Computed bulk modulus and density for a set of crystals of space group P3m1 that contain silver

Using SevenNet-0 as implemented in SevenNet 0.13.0, we computed the bulk modulus and density of 13 crystals of space group P3m1 that contain silver, and the table shows them side by side. Whether every crystal here can actually be made is a question these calculations cannot answer, and some are known only on paper.

| crystal | bulk modulus (GPa) | density (g/cm³) |
|---|---|---|
| CuAgCl2 | 43 | 4.370 |
| ScAgS2 | 62 | 4.270 |
| InNi2AgBi | 87 | 9.714 |
| LiGa2AgO4 | 90 | 5.196 |
| In2NiAgPd | 93 | 9.015 |
| Al3CuAg | 93 | 5.047 |
| YTlAgAuO4 | 93 | 8.009 |
| Ti2CuAg | 109 | 6.788 |
| Nb2Cu3Ag | 113 | 8.653 |
| Cu2AgRu | 118 | 9.936 |
| Ta2Cu3Ag | 132 | 11.810 |
| Co6Ag5Ru3 | 144 | 10.018 |
| AgRh2Ru | 216 | 11.428 |

As a rule, though not without exceptions, the bulk modulus is higher where the density is higher. InNi2AgBi and Ti2CuAg do not fit the pattern. The density of InNi2AgBi, 9.714 g/cm³, is higher than that of Ti2CuAg, 6.788 g/cm³, but its bulk modulus is lower: 87 GPa versus 109 GPa. Averaged over the 3 crystals that contain ruthenium, the bulk modulus comes to 159 GPa. For the others it is 92 GPa. The highest bulk modulus in the table belongs to AgRh2Ru, at 216 GPa, and the lowest bulk modulus to CuAgCl2, at 43 GPa.